What follows is a table of 6 point defects in crystals that contain yttrium. For each, the maximum atomic spin moment and maximum gap near the Fermi level come from calculations with PBE0, carried out in VASP. The atomic positions and cell shapes come from an earlier relaxation with r2SCAN, a different method from the one used for the values themselves.

| crystal | crystal structure | defect | max. spin moment of an atom (μB) | max. gap near the Fermi level (eV) |
|---|---|---|---|---|
| LaYO3 | P2/m | La vacancy, cell of 29 atoms | 0.43 | 3.27 |
| Y3C2I | P-3m1 | Y vacancy (6-fold site), cell of 23 atoms | 0.13 | 0.90 |
| La5YO9 | Cm | La vacancy (site 1 of 5), cell of 44 atoms | 0.70 | 3.88 |
| Y4MgZnS8 | F-43m | 12.5% P | 0.34 | 0.73 |
| YNbO4 | P2/c | Zr-doped, cell of 24 atoms | 0.82 | 3.30 |
| LuYTa2O8 | C2 | W-doped, cell of 24 atoms | 0.76 | 2.90 |

Of all the crystals in the table, Zr-doped YNbO4 has the largest maximum atomic spin moment, at 0.82 μB, and the Y vacancy in Y3C2I has the smallest, at 0.13 μB. There is a general tendency in the table for a larger maximum gap near the Fermi level to go along with a larger maximum atomic spin moment. Compare the La vacancy in LaYO3 and W-doped LuYTa2O8: the maximum gap near the Fermi level is larger for the La vacancy in LaYO3 (3.27 eV, against 2.90 eV), while the maximum atomic spin moment is smaller (0.43 μB, against 0.76 μB).